Table of shear modulus, volume per atom and density for crystals of four elements

Below are 16 crystals of four elements with their shear modulus, volume per atom and density. The values come from PET-MAD-S 1.6 calculations run in UPET. No calculation lies behind the mean atomic mass. It follows directly from the formula.

```
crystal             mean atomic mass (u)  shear modulus (GPa)  volume per atom (Å³)  density (g/cm³)
Mg6TeSeS4 (P3)                        40                 18.5                 24.88             2.67
KNa3Al2In2 (P-4m2)                    49                 14.6                 24.31             3.34
AlGa2In3P6 (Cm)                       58                 39.2                 22.93             4.20
K4AgAuAs2 (C2/m)                      76                 10.7                 29.53             4.29
Ga10SbAs2P7 (Pm)                      59                 44.6                 21.51             4.58
Al3In3As5P (Cm)                       69                 32.9                 25.09             4.58
Zn3Cd2SeS4 (R3m)                      63                 23.3                 22.45             4.65
Al2In2Se3S3 (C2)                      62                 30.4                 21.38             4.79
B4Sb2AsP (P-42m)                      49                105.5                 15.18             5.37
Al2Ga3InN6 (P3m1)                     38                 98.9                 11.72             5.45
YSc2InN4 (P2/m)                       44                120.7                 12.51             5.80
Zn3Hg2Se2S3 (R3m)                     85                 22.7                 23.29             6.07
In2BiSbTe4 (C2/m)                    134                 15.5                 33.17             6.70
Ta3NbAs2P2 (Cm)                      106                104.0                 16.57            10.62
NbWAsC (Pmma)                         91                 78.1                 14.18            10.65
Ta2W3MoN6 (Amm2)                      91                128.9                 10.34            14.63
```

There is a broad trend in the table. A higher shear modulus tends to go with a smaller volume per atom, though not in every case. Not every crystal fits. Al3In3As5P has the higher shear modulus (32.9 GPa, against 22.7 GPa for Zn3Hg2Se2S3) but the larger volume per atom (25.09 Å³, against 23.29 Å³). Splitting the table helps here. The 3 crystals that contain nitrogen have a mean shear modulus of 116.2 GPa, the others one of 41.5 GPa. The shear modulus is highest for Ta2W3MoN6, at 128.9 GPa, and lowest for K4AgAuAs2, at 10.7 GPa.